**The formation energy, mean nearest-neighbour distance and density of crystals that contain lithium from calculation**

I ran PET-MAD-S 1.6 calculations in UPET 0.3.1 for 16 crystals that contain lithium, and the table gives their formation energy, mean nearest-neighbour distance and density. The mean atomic mass in the table is not a result of the calculations. It follows from the formula of each crystal.

```json
[
  {"crystal": "NaLiGa2Te4", "structure": "P-42c", "formation energy (eV/atom)": -0.7182, "mean atomic mass (u)": 85.0, "mean nearest-neighbour distance (Å)": 2.7019, "density (g/cm³)": 4.42},
  {"crystal": "Li3In2", "structure": "R-3m", "formation energy (eV/atom)": -0.3810, "mean atomic mass (u)": 50.1, "mean nearest-neighbour distance (Å)": 2.8581, "density (g/cm³)": 4.39},
  {"crystal": "LiZn", "structure": "Fd-3m", "formation energy (eV/atom)": -0.2198, "mean atomic mass (u)": 36.2, "mean nearest-neighbour distance (Å)": 2.6451, "density (g/cm³)": 4.21},
  {"crystal": "Li2WGeSe6", "structure": "R3", "formation energy (eV/atom)": -0.5427, "mean atomic mass (u)": 74.4, "mean nearest-neighbour distance (Å)": 2.4681, "density (g/cm³)": 5.58},
  {"crystal": "LiAl3", "structure": "I4/mmm", "formation energy (eV/atom)": -0.0632, "mean atomic mass (u)": 22.0, "mean nearest-neighbour distance (Å)": 2.8262, "density (g/cm³)": 2.28},
  {"crystal": "LiPt2Sn", "structure": "Heusler", "formation energy (eV/atom)": -0.6073, "mean atomic mass (u)": 129.0, "mean nearest-neighbour distance (Å)": 2.7277, "density (g/cm³)": 13.71},
  {"crystal": "Ca2Li2AsP", "structure": "Pmm2", "formation energy (eV/atom)": -1.0648, "mean atomic mass (u)": 33.3, "mean nearest-neighbour distance (Å)": 2.6494, "density (g/cm³)": 2.69},
  {"crystal": "Na3Li2F5", "structure": "R-3m", "formation energy (eV/atom)": -3.0191, "mean atomic mass (u)": 17.8, "mean nearest-neighbour distance (Å)": 2.1613, "density (g/cm³)": 2.81},
  {"crystal": "LiGaS2", "structure": "P3m1", "formation energy (eV/atom)": -1.0911, "mean atomic mass (u)": 35.2, "mean nearest-neighbour distance (Å)": 2.2493, "density (g/cm³)": 2.92},
  {"crystal": "BaLiBi", "structure": "P-6m2", "formation energy (eV/atom)": -0.9875, "mean atomic mass (u)": 117.8, "mean nearest-neighbour distance (Å)": 3.1353, "density (g/cm³)": 5.78},
  {"crystal": "LiZn", "structure": "R-3m", "formation energy (eV/atom)": -0.1237, "mean atomic mass (u)": 36.2, "mean nearest-neighbour distance (Å)": 2.7048, "density (g/cm³)": 4.17},
  {"crystal": "LiSiGe", "structure": "R3m", "formation energy (eV/atom)": -0.0874, "mean atomic mass (u)": 35.9, "mean nearest-neighbour distance (Å)": 2.5187, "density (g/cm³)": 3.07},
  {"crystal": "Li2Be2SbAs", "structure": "P-6m2", "formation energy (eV/atom)": -0.3626, "mean atomic mass (u)": 38.1, "mean nearest-neighbour distance (Å)": 2.4988, "density (g/cm³)": 3.57},
  {"crystal": "Li6MgCl8", "structure": "Fm-3m", "formation energy (eV/atom)": -2.0998, "mean atomic mass (u)": 23.3, "mean nearest-neighbour distance (Å)": 2.5322, "density (g/cm³)": 2.14},
  {"crystal": "KLiPdBr4", "structure": "Pmmm", "formation energy (eV/atom)": -1.2936, "mean atomic mass (u)": 67.4, "mean nearest-neighbour distance (Å)": 2.6795, "density (g/cm³)": 3.77},
  {"crystal": "BaSrLi2H6", "structure": "P4/mmm", "formation energy (eV/atom)": -0.5979, "mean atomic mass (u)": 24.5, "mean nearest-neighbour distance (Å)": 2.0899, "density (g/cm³)": 3.43}
]
```

Knowing the mean nearest-neighbour distance of a crystal in this set says little about its formation energy. The formation energy is highest for LiAl3 (-0.0632 eV/atom) and lowest for Na3Li2F5 (-3.0191 eV/atom). The mean nearest-neighbour distance hardly differs between LiSiGe (2.5187 Å) and Li6MgCl8 (2.5322 Å), while the formation energy does: -0.0874 eV/atom against -2.0998 eV/atom.